Using SIESTA at the PBEsol level, the band gaps were obtained for 13 crystals that contain oxygen. They are listed below. All structures were first relaxed using r2SCAN. The mean atomic mass column is obtained from the formula, not from the calculations.

| crystal | structure | band gap (eV) | mean atomic mass (u) |
|---|---|---|---|
| YTa3O9 | Pnma | 2.71 | 59.67 |
| Sr3Hf2SnO9 | P4/mmm | 2.84 | 58.84 |
| Ba2GeO4 | I4/mmm | 2.33 | 58.76 |
| Ba3SrZr2O8 | Amm2 | 3.03 | 57.86 |
| LaScTa2O8 | P2 | 3.86 | 56.15 |
| ZrHf2SiO8 | C222 | 3.83 | 50.36 |
| HfTiO4 | Pmmm | 1.83 | 48.39 |
| HfTi3O8 | Immm | 1.91 | 37.51 |
| MgZn4O5 | I4/mmm | 1.37 | 36.58 |
| Mg4ZnCd2O7 | Cm | 1.20 | 35.67 |
| Cu2As2O7 | C2/m | 0.00 | 35.36 |
| Li2Mn3GaO8 | R-3m | 0.00 | 26.89 |
| Al2CoO4 | spinel | 0.61 | 25.27 |

There is a general tendency for the mean atomic mass to increase with the band gap. LaScTa2O8 and YTa3O9 go against this: LaScTa2O8 has the larger band gap (3.86 eV against 2.71 eV), yet its mean atomic mass is lower (56.15 u against 59.67 u).

Whether each of these crystals can be made is not something such calculations reveal, and some are known only on paper.